Each row is one of 7 point defects in crystals that contain phosphorus. The columns hold the outward shift of the neighbours and maximum shift of a host atom. We calculated them in UPET with PET-OMAD-S.

| crystal | crystal structure | defect | mean outward shift of neighbours (Å) | max. shift of a host atom (Å) |
|---|---|---|---|---|
| Al3GaAs2P2 | Cm | Al-on-Ga antisite, cell of 32 atoms | 0.00 | 0.01 |
| CaMgHf2P4 | P4/mmm | Ca-on-Mg antisite, cell of 64 atoms | 0.08 | 0.08 |
| Al3Ga3PN5 | P3m1 | N vacancy (site 5 of 5), cell of 35 atoms | -0.07 | 0.10 |
| LiCu2P2 | I4/mmm | Cu-on-P antisite, cell of 25 atoms | 0.07 | 0.13 |
| Al2InAuP4 | Pmm2 | P-on-Au antisite, cell of 32 atoms | -0.15 | 0.20 |
| In2SbP | P3m1 | P-on-Sb antisite, cell of 36 atoms | -0.20 | 0.21 |
| SiP | – | P vacancy (site 3 of 3), sheet, cell of 35 atoms | -0.24 | 0.56 |

Crystals with a larger outward shift of the neighbours tend to have a smaller maximum shift of a host atom. The Ca-on-Mg antisite in CaMgHf2P4 and the Al-on-Ga antisite in Al3GaAs2P2 break the pattern. The Ca-on-Mg antisite in CaMgHf2P4 has the larger outward shift of the neighbours, at 0.08 Å against 0.00 Å. Its maximum shift of a host atom, 0.08 Å, is larger than the 0.01 Å of the Al-on-Ga antisite in Al3GaAs2P2. The largest maximum shift of a host atom belongs to the P vacancy in SiP (0.56 Å). The smallest maximum shift of a host atom belongs to the Al-on-Ga antisite in Al3GaAs2P2 (0.01 Å).